Below are mean nearest-neighbour distance, elastic constant C11 and maximum zone-centre phonon frequency without LO shift of 16 crystals that contain lutetium. All values come from SevenNet-0 calculations in SevenNet 0.13.0.

| crystal | structure | mean nearest-neighbour distance (Å) | C11 (GPa) | max. phonon at Γ, no LO shift (cm⁻¹) |
|---|---|---|---|---|
| LuAlGa2O6 | R3 | 1.95 | 317.9 | 661 |
| LuSc2AlO6 | R3 | 2.01 | 308.6 | 633 |
| LuScAlInO6 | R3 | 2.01 | 271.8 | 617 |
| Lu2GaInO6 | P-6m2 | 2.07 | 237.8 | 660 |
| Lu2Zr2O7 | Fd-3m | 2.14 | 314.2 | 768 |
| LuScO3 | P-3m1 | 2.17 | 269.0 | 575 |
| LuGa2Ni2C | I4/mmm | 2.19 | 171.4 | 605 |
| LaLu2BiO6 | P-3m1 | 2.23 | 219.0 | 557 |
| La2LuScO6 | P3m1 | 2.24 | 151.3 | 642 |
| LuYO3 | P-3m1 | 2.25 | 248.3 | 517 |
| LuYO2F2 | R3m | 2.29 | 231.3 | 473 |
| LuY2ClO4 | P4/mmm | 2.35 | 165.7 | 556 |
| LuTaS4 | P-4m2 | 2.62 | 156.9 | 374 |
| LuScPCl | R3m | 2.65 | 87.6 | 300 |
| LuCdSn | half-Heusler | 2.97 | 47.9 | 144 |
| LaLuSn6 | P4/mmm | 3.31 | 58.2 | 85 |

In most cases, the mean nearest-neighbour distance decreases as the elastic constant C11 increases. LuYO3 departs from this. Its elastic constant C11 is higher than that of LuGa2Ni2C (248.3 GPa against 171.4 GPa), yet its mean nearest-neighbour distance is larger (2.25 Å against 2.19 Å). The elastic constant C11 is highest for LuAlGa2O6, at 317.9 GPa, and lowest for LuCdSn, at 47.9 GPa.